## Calculated density, minimum direct gap and mean nearest-neighbour distance for crystals of space group Cm

The table lists density, minimum direct gap and mean nearest-neighbour distance for 9 crystals of space group Cm, calculated with r2SCAN in VASP. The atomic mass column is taken from the formula and was not calculated.

\begin{tabular}{lrrrr}
\hline
crystal & density (g/cm³) & minimum direct gap (eV) & mean nearest-neighbour distance (Å) & mean atomic mass (u) \\
\hline
Si11Sn & 2.578 & 0.28 & 2.36 & 35.6 \\
Cu2HgSiTe3S & 6.224 & 0.37 & 2.42 & 96.3 \\
AlGa2In2As5 & 5.133 & 0.69 & 2.49 & 77.1 \\
Al6GaSbAs6 & 4.013 & 1.42 & 2.47 & 57.4 \\
Zn2Cd3Se2S3 & 4.966 & 1.52 & 2.44 & 72.2 \\
Ti2SnPb3O9 & 8.348 & 3.01 & 2.03 & 65.3 \\
Hf2SnPb3O9 & 9.754 & 3.52 & 2.11 & 82.8 \\
Zr2SnPb3O9 & 8.180 & 3.52 & 2.12 & 71.1 \\
AlGa2B3N6 & 4.613 & 4.32 & 1.65 & 23.6 \\
\hline
\end{tabular}

As a rule, though not without exceptions, a crystal with a larger mean nearest-neighbour distance has a smaller minimum direct gap. Not every pair follows this. For Al6GaSbAs6 the mean nearest-neighbour distance is 2.47 Å, for Si11Sn it is 2.36 Å, yet the minimum direct gap of Al6GaSbAs6, at 1.42 eV, is larger than the 0.28 eV of Si11Sn.